The change in volume per atom and substitution energy of bismuth-doped crystals

For 9 bismuth-doped crystals, the change in volume per atom and substitution energy were calculated with SevenNet-0 using SevenNet, and the results are collected in the table below.

```
crystal    crystal structure                                                             defect  change in volume (%)  substitution energy (eV)
ZrHf2TiO8                I-4                                         Bi-doped, cell of 24 atoms                   4.9                      7.75
SrTiO3                P4/mmm  Bi-doped, +1% biaxial strain in the (001) plane, cell of 30 atoms                  -0.5                      5.27
NiSi2               fluorite                                         Bi-doped, cell of 48 atoms                   4.8                      4.40
InCo3SnS2               R-3m                                         Bi-doped, cell of 28 atoms                   0.9                      0.63
In2S3                   R-3c                                         Bi-doped, cell of 40 atoms                   1.3                      0.53
RhSn2                 I4/mcm                                         Bi-doped, cell of 24 atoms                   1.0                      0.41
Ge2Sn3                  R-3m                                         Bi-doped, cell of 30 atoms                   2.3                     -0.04
CaCu2O3                 Pmmn                                         Bi-doped, cell of 48 atoms                   2.3                     -0.40
ZnHgC2O6                 R-3                                         Bi-doped, cell of 40 atoms                   1.7                     -2.18
```

Of the crystals in the table, Bi-doped ZrHf2TiO8 has the highest substitution energy (7.75 eV) and Bi-doped ZnHgC2O6 the lowest (-2.18 eV). Within this table, the change in volume per atom and the substitution energy show no clear relation to each other.